We look at 9 crystals of space group P2_1/m that contain tin in this table. The density and lattice parameter b were calculated with PBE, using GPAW. No calculation is behind the mean atomic mass. You can read it off the formula.

```
crystal     mean atomic mass (u)  density (g/cm³)  b (Å)
Ge2SnN4                     45.7              5.3  3.227
GeSn2N4                     52.3              5.6  3.342
GeSnC2                      53.8              6.1  3.405
HfSnO4                      60.2              8.3  3.485
MgSn2O3                     51.6              4.6  3.978
Si3Sn                       50.7              3.5  4.003
CdSn2Te2Se                 114.0              6.4  4.387
Cu2AgSn                     88.4              9.0  4.493
CuAg2Sn                     99.5              9.2  4.635
```

Of all crystals here, CuAg2Sn has the largest lattice parameter b: 4.635 Å. Ge2SnN4 has the smallest lattice parameter b: 3.227 Å. In most cases a larger lattice parameter b goes with a higher mean atomic mass. The tendency does not always hold. For Si3Sn the lattice parameter b is 4.003 Å, for GeSnC2 it is 3.405 Å. The mean atomic mass of Si3Sn is 50.7 u, which is lower than the 53.8 u of GeSnC2. Among the crystals that contain germanium, 3 in all, the mean lattice parameter b is 3.325 Å. Among the others it is 4.163 Å.